None of the values below were measured. The density and bulk modulus of these 6 crystals of three elements were calculated with LDA in Quantum ESPRESSO. Unlike the other columns, the mean atomic mass needs no calculation, since the formula alone fixes it.

| crystal | density (g/cm³) | bulk modulus (GPa) | mean atomic mass (u) |
|---|---|---|---|
| Ti2VC3 (I4/mmm) | 5.450 | 302 | 30.45 |
| Hf4CN3 (Pm-3m) | 14.060 | 299 | 96.00 |
| AlRu2W (Heusler) | 12.490 | 293 | 103.24 |
| Hf2CN (P4/mmm) | 13.759 | 289 | 95.75 |
| ScGaPd2 (Heusler) | 9.000 | 162 | 81.88 |
| Al4AsP3 (R3m) | 2.779 | 86 | 34.47 |

By and large, the higher the density, the higher the mean atomic mass. Ti2VC3 and Al4AsP3 go against this tendency. Ti2VC3 has the higher density (5.450 g/cm³ against 2.779 g/cm³), yet its mean atomic mass is lower than that of Al4AsP3: 30.45 u compared with 34.47 u.

Why would Al4AsP3 be less dense than Ti2VC3 when its atoms are heavier? Its volume per atom is 20.60 Å³, against 9.28 Å³ for Ti2VC3, and that accounts for the difference. Hf4CN3 tops the list for density with 14.060 g/cm³, while Al4AsP3 comes last with 2.779 g/cm³.